**Results for crystals that contain iodine: formation energy, band gap and mean nearest-neighbour distance**

The table lists the formation energy, band gap and mean nearest-neighbour distance of 13 crystals that contain iodine, as calculated at the r2SCAN+D4 level with VASP.

```
crystal   structure  formation energy (eV/atom)  band gap (eV)  mean nearest-neighbour distance (Å)
Zn2IN          P3m1                       -0.12            0.6                               2.1374
TeI2         rutile                       -0.22            0.9                               2.9869
Cu2ICl         P4mm                       -0.42            1.4                               2.4593
Ag2ICl         P4mm                       -0.51            1.8                               2.7182
NaInI4         P3m1                       -0.89            0.0                               3.0951
NaI        I4_1/amd                       -1.52            3.5                               3.0972
NaI        P6_3/mmc                       -1.60            4.2                               3.1084
NaI       rock salt                       -1.66            4.5                               3.2027
K2IBr        P4/mmm                       -1.93            3.9                               3.5376
Cs2IBr       P4/mmm                       -2.05            4.5                               3.8172
K4ICl3        Pm-3m                       -2.11            5.2                               3.2621
RbCaIBr2       Pmma                       -2.22            4.2                               3.0410
CsCaIBr2       Pmma                       -2.28            4.5                               3.0956
```

The band gap and the mean nearest-neighbour distance are found to rise together in most cases. Not every pair fits. For CsCaIBr2 the band gap is 4.5 eV and the mean nearest-neighbour distance is 3.0956 Å. For K2IBr they are 3.9 eV and 3.5376 Å. The mean nearest-neighbour distance of CsCaIBr2 is smaller, although its band gap is larger. The mean nearest-neighbour distance ranges from 2.1374 Å for Zn2IN to 3.8172 Å for Cs2IBr.